### Computed birefringence, minimum optical phonon frequency and minimum direct gap of crystals that contain fluorine

We report the birefringence, minimum optical phonon frequency and minimum direct gap of 16 crystals that contain fluorine. Each value was calculated with PBE, as implemented in VASP.

| crystal | structure | birefringence, extraordinary less ordinary index | min. optical phonon at Γ (cm⁻¹) | minimum direct gap (eV) |
|---|---|---|---|---|
| Na2NiF6 | Fm-3m | 0.00 | -101 | 1.5 |
| KAgSnF6 | F-43m | 0.00 | -70 | 1.7 |
| K2NiF6 | Fm-3m | 0.00 | 59 | 1.7 |
| KAgGeF6 | F-43m | 0.00 | -48 | 2.2 |
| Rb2PtF6 | P-3m1 | -0.04 | 55 | 2.5 |
| CdF2 | P4_2/mnm | 0.04 | 47 | 2.9 |
| CdPbF4 | R-3m | 0.03 | 58 | 3.7 |
| CdSnF6 | R-3 | 0.01 | 85 | 3.9 |
| BaIF | P4/nmm | -0.06 | 58 | 4.0 |
| InF3 | ReO3 type | 0.00 | 103 | 4.1 |
| AlGaF6 | R-3 | 0.00 | 104 | 5.8 |
| KNaF2 | R-3m | 0.00 | 124 | 5.9 |
| KBe2BO3F2 | R32 | -0.09 | 80 | 6.0 |
| MgF2 | fluorite | 0.00 | 234 | 6.8 |
| MgF2 | P4_2/mnm | 0.01 | 91 | 6.9 |
| Li2HfF6 | P-31m | 0.01 | 162 | 7.6 |

The minimum direct gap spans from 1.5 eV for Na2NiF6 to 7.6 eV for Li2HfF6. Where the minimum direct gap is larger, the minimum optical phonon frequency is usually higher too. The trend does not hold for CdF2 and K2NiF6. Although the minimum direct gap of CdF2 is larger (2.9 eV compared with 1.7 eV), its minimum optical phonon frequency is lower, at 47 cm⁻¹ against 59 cm⁻¹. The minimum direct gap of MgF2 (fluorite) (6.8 eV) is close to that of MgF2 (P4_2/mnm) (6.9 eV), whereas their minimum optical phonon frequency differs clearly, 234 cm⁻¹ compared with 91 cm⁻¹. Any negative frequency in the phonon table corresponds to an imaginary mode. Such a mode means that the structure is not stable as given.